Listed here are 12 crystals that contain germanium with their formation energy and transverse speed of sound, calculated at the PET-OMAD-S level using UPET 0.3.1.

| crystal | structure | formation energy (eV/atom) | transverse speed of sound (km/s) |
|---|---|---|---|
| Si2Ge3Pb | Pmn2_1 | 0.1523 | 2.378 |
| Ga13Ge2 | R-3m | 0.0847 | 1.914 |
| Si3Ge5Sn2 | Cm | 0.0558 | 2.656 |
| Si6Ge5Sn | Cm | 0.0397 | 3.131 |
| SiGe | R-3m | 0.0097 | 3.402 |
| Au6GeSn | Pmm2 | −0.0205 | 1.087 |
| Cd2SiGeAsP3 | P1 | −0.1314 | 2.704 |
| TiNbSiGe | Pmmm | −0.4489 | 2.845 |
| Hf2SiGe3 | C2 | −0.5469 | 2.898 |
| Pt2Ir2Si3Ge | Pm | −0.6898 | 2.410 |
| NaSrLiGeS4 | I-4 | −1.2321 | 2.055 |
| La3GeI5 | P-1 | −1.3090 | 0.987 |

In this table, the formation energy and the transverse speed of sound show no clear relation to each other. At 0.1523 eV/atom, the formation energy of Si2Ge3Pb is the highest in the set. The lowest formation energy belongs to La3GeI5, with −1.3090 eV/atom. Of the crystals in the table, 3 contain tin. Their mean formation energy is 0.0250 eV/atom, compared with −0.4568 eV/atom for the remaining ones.